Calculated elastic constant C11, minimum direct gap, volume per atom and Young's modulus of crystals that contain selenium

The table lists the elastic constant C11, minimum direct gap, volume per atom and Young's modulus of 13 crystals that contain selenium. All values were calculated with r2SCAN in the unnamed plane-wave code.

| crystal | structure | C11 (GPa) | minimum direct gap (eV) | volume per atom (Å³) | Young's modulus (GPa) |
|---|---|---|---|---|---|
| Pb4Te3Se | R3m | 65.77 | 0.74 | 34.246 | 52 |
| Rb2SeBr6 | Fm-3m | 21.07 | 2.29 | 33.383 | 19 |
| NbAu3Se4 | P-43m | 66.91 | 1.20 | 27.847 | 44 |
| MgInAsSe | R3m | 93.19 | 1.03 | 27.650 | 59 |
| Pb3SeS2 | P-3m1 | 94.95 | 0.68 | 27.562 | 79 |
| MgCdSe2 | P-4m2 | 77.95 | 2.05 | 27.524 | 44 |
| SnSe2 | Fd-3m | 58.98 | 0.80 | 27.249 | 59 |
| ZnAlSbSe | R3m | 99.60 | 0.59 | 26.236 | 77 |
| ZnHgSe2 | P6_3mc | 78.98 | 0.26 | 25.962 | 53 |
| BeCd5Se3S3 | P3m1 | 79.20 | 1.10 | 25.131 | 46 |
| MgZn2Se3 | P3m1 | 98.30 | 2.11 | 23.880 | 64 |
| Zn6Se5S | R3 | 109.69 | 2.02 | 22.196 | 79 |
| Zn2SeO | P-4m2 | 164.16 | 0.97 | 16.381 | 92 |

The Young's modulus and the elastic constant C11 tend to rise together. A crystal with a higher Young's modulus usually has a higher elastic constant C11 too. SnSe2 does not fit the trend when compared with BeCd5Se3S3. It has the higher Young's modulus of the two (59 GPa and 46 GPa). However, its elastic constant C11 is lower (58.98 GPa and 79.20 GPa). Pb4Te3Se and MgCdSe2 do not follow the trend either. The elastic constant C11 of Pb4Te3Se (65.77 GPa) is lower than the elastic constant C11 of MgCdSe2 (77.95 GPa). This is even though the Young's modulus of Pb4Te3Se (52 GPa) is higher than that of MgCdSe2 (44 GPa). In the table, the elastic constant C11 ranges from 21.07 GPa for Rb2SeBr6 to 164.16 GPa for Zn2SeO. So Zn2SeO has the highest elastic constant C11 and Rb2SeBr6 the lowest elastic constant C11.